Calculated elastic constant C33, elastic constant C11 and Debye temperature of crystals of space group I4/m

Using PBEsol in the unnamed plane-wave code, elastic constant C33, elastic constant C11 and Debye temperature were calculated for 10 crystals of space group I4/m, and the table gives the results.

```
crystal	C33 (GPa)	C11 (GPa)	elastic Debye temperature (K)
Sc4AlN5	408.3	422.4	914.61
CrPt4	358.7	405.6	335.20
Co4W	371.6	396.0	470.52
CrNi4	346.9	380.6	546.89
Sr2TiNbO6	360.1	291.0	516.46
CrPd4	230.9	258.6	328.85
Ba2CaWO6	239.0	199.2	347.63
Y4ScAs5	201.1	184.5	361.36
Ba4SrO5	139.0	136.1	315.96
Tl2TeS4	68.8	38.5	143.19
```

Crystals with a higher elastic constant C33 mostly have a higher elastic constant C11 as well, though not without exceptions. Compare Co4W with CrPt4: Co4W has the higher elastic constant C33, 371.6 GPa against 358.7 GPa, and still its elastic constant C11 (396.0 GPa) is lower than that of CrPt4 (405.6 GPa). In the series CrNi4 346.9 GPa, CrPd4 230.9 GPa, CrPt4 358.7 GPa, one element is replaced by the next one down its group each time, and the elastic constant C33 does not change in one direction throughout.